Each of the 10 point defects in crystals that contain iron in the table has been treated with r2SCAN+rVV10 in the unnamed plane-wave code, and the distance to the site's neighbours, substitution energy, maximum atomic spin moment and density of states near the Fermi level given there are the results of these calculations.

| crystal | crystal structure | defect | mean distance to neighbours (Å) | substitution energy (eV) | max. spin moment of an atom (μB) | DOS within 0.4 eV of the Fermi level (states/eV per atom) |
|---|---|---|---|---|---|---|
| FeSi | CsCl type | Co-doped, cell of 32 atoms | 2.358 | 0.1 | 0.91 | 0.227 |
| FeGe2 | I4/mcm | Sn-doped, cell of 24 atoms | 2.953 | 0.3 | 2.05 | 0.403 |
| Fe2B | I4/mcm | Al-doped, cell of 24 atoms | 2.302 | 1.9 | 2.59 | 0.473 |
| GaFe3 | Fm-3m | Co-doped, cell of 32 atoms | 2.472 | -0.1 | 2.72 | 0.742 |
| Fe3Ge | Fm-3m | Co-doped, cell of 32 atoms | 2.461 | -0.4 | 2.73 | 0.722 |
| Fe | bcc | Li-doped, cell of 32 atoms | 2.458 | 1.1 | 2.85 | 0.748 |
| AlFeCo2 | Heusler | Cd-doped, cell of 32 atoms | 2.528 | 2.9 | 2.97 | 0.463 |
| FeNi3 | Cu3Au type | Au-doped, cell of 32 atoms | 2.563 | 0.9 | 3.22 | 0.629 |
| FePt3 | P4/mmm | Ni-doped, cell of 32 atoms | 2.734 | 0.9 | 3.60 | 0.757 |
| MnAl2FeRh4 | P4/mmm | Mg-doped, cell of 32 atoms | 2.617 | 0.0 | 3.91 | 0.200 |

The density of states near the Fermi level ranges from 0.200 states/eV per atom for Mg-doped MnAl2FeRh4 to 0.757 states/eV per atom for Ni-doped FePt3. The density of states near the Fermi level gives little indication of the maximum atomic spin moment here.